**Computed mean nearest-neighbour distance, bulk modulus and shear modulus of selected crystals that contain cadmium**

The mean nearest-neighbour distance, bulk modulus and shear modulus of 11 crystals that contain cadmium are given in the table below. None of these values is measured: each was calculated with MACE-MPA-0+D3(BJ) in MACE 0.3.16.

```
crystal             mean nearest-neighbour distance (Å)  bulk modulus (GPa)  shear modulus (GPa)
CdI2 (P4_2/nmc)                                  2.8122                  13                 6.31
Cd5Hg3Te6SeS (P1)                                2.7168                  41                12.24
InCdSbS (R3m)                                    2.6203                  48                13.94
Zn2Cd2TeSe3 (Fmm2)                               2.5403                  51                16.84
Zn3BeCd4S8 (Pm)                                  2.3235                  66                22.09
CdO (wurtzite)                                   2.2071                  96                15.60
MgZn3CdO5 (R3m)                                  1.9986                 119                34.62
ZnCdSnO4 (Pmma)                                  2.0454                 137                46.40
GaInCdO4 (Imma)                                  2.0711                 139                45.47
ZnBe6CdO8 (Imm2)                                 1.6646                 149                53.87
Zn2Al2CdO6 (R3m)                                 1.9559                 158                41.71
```

The bulk modulus ranges from 13 GPa for CdI2 up to 158 GPa for Zn2Al2CdO6. On the whole, crystals with a larger mean nearest-neighbour distance have a lower bulk modulus, although the pattern is not perfect.

GaInCdO4 and MgZn3CdO5 are a case where the tendency fails, since GaInCdO4 has the larger mean nearest-neighbour distance (2.0711 Å compared with 1.9986 Å) but a bulk modulus that is higher (139 GPa compared with 119 GPa). Taking the 6 crystals that contain oxygen on their own gives a mean bulk modulus of 133 GPa, while the rest of the table averages 44 GPa.